The table lists surface energy and mean nearest-neighbour distance for 9 films that contain aluminium. I calculated all values with EAM in LAMMPS.

```
crystal	crystal structure	film	surface energy (J/m²)	mean nearest-neighbour distance (Å)
Al2CuAg2(010)	Immm	3.9 Å	1.167	2.72
Al4Ag(10-11)	R-3m	10.0 Å	1.062	2.78
AlCo(110)	CsCl type	8.1 Å	2.840	2.40
Al3Cu4(11-20)	R-3m	6.7 Å	1.206	2.54
Al3Co2Ag2(010)	Cm	5.7 Å	1.322	2.58
AlCoAg(11-20)	P3m1	4.2 Å	1.383	2.57
MgAl2(100)	Cmcm	6.2 Å	0.771	2.88
AlFeCo2(110)	P4/mmm	8.1 Å	1.659	2.46
TaAlCo2(110)	Heusler	6.2 Å	1.609	2.54
```

The surface energy ranges from 0.771 J/m² for MgAl2(100) to 2.840 J/m² for AlCo(110). Crystals with a higher surface energy mostly have a smaller mean nearest-neighbour distance. Compare AlCoAg(11-20) and Al3Cu4(11-20). The surface energy of AlCoAg(11-20) is higher (1.383 J/m² against 1.206 J/m²), but its mean nearest-neighbour distance, 2.57 Å, is larger than that of Al3Cu4(11-20), 2.54 Å. 5 crystals contain cobalt. Their surface energy averages 1.763 J/m², against 1.052 J/m² for the remaining ones.